Here are 9 films that contain cadmium with their band gap, electron affinity and ionisation energy, all calculated with PBEsol in SIESTA. The geometries are those relaxed with r2SCAN, a separate step with another method.

| crystal | crystal structure | film | band gap (eV) | electron affinity (eV) | ionisation energy (eV) |
|---|---|---|---|---|---|
| Cs4CdAsP(11-20) | R3m | 15.5 Å | 0.50 | 1.27 | 1.76 |
| Cd4Te2SeS(11-20) | R3m | 4.4 Å | 2.23 | 3.46 | 5.69 |
| Zn2CdHg2Te5(010) | Imm2 | 8.9 Å | 1.22 | 3.83 | 5.05 |
| Cd5SeS4(11-20) | R3m | 6.2 Å | 1.88 | 3.98 | 5.86 |
| Cd5TeSe2S2(100) | I-4m2 | 6.5 Å | 1.36 | 4.01 | 5.37 |
| CdBiS2Br(100) | C2/m | 6.6 Å | 0.81 | 4.09 | 4.90 |
| CdHgTeS(11-20) | R3m | 8.9 Å | 1.27 | 4.14 | 5.41 |
| HgCdTe2(110) | Pmc2_1 | 11.9 Å | 0.95 | 4.15 | 5.10 |
| Cd3TeSe2(110) | Cmc2_1 | 13.0 Å | 1.31 | 4.32 | 5.63 |

On the whole, the band gap rises with the ionisation energy: where the ionisation energy is higher, the band gap tends to be larger too. Compare Cd5SeS4(11-20) with Cd4Te2SeS(11-20). The ionisation energy is 5.86 eV for Cd5SeS4(11-20) and 5.69 eV for Cd4Te2SeS(11-20). The band gap is 1.88 eV and 2.23 eV. So Cd5SeS4(11-20) has the higher ionisation energy and yet the smaller band gap. Cd4Te2SeS(11-20) has the largest band gap in the table, 2.23 eV, and Cs4CdAsP(11-20) the smallest, 0.50 eV. The mean band gap is 1.70 eV among the crystals that contain selenium (there are 4) and 0.95 eV among the others. Compare Cd4Te2SeS(11-20) and Cd3TeSe2(110). Their ionisation energy is nearly equal, 5.69 eV against 5.63 eV, yet the band gap is 2.23 eV for the one and 1.31 eV for the other.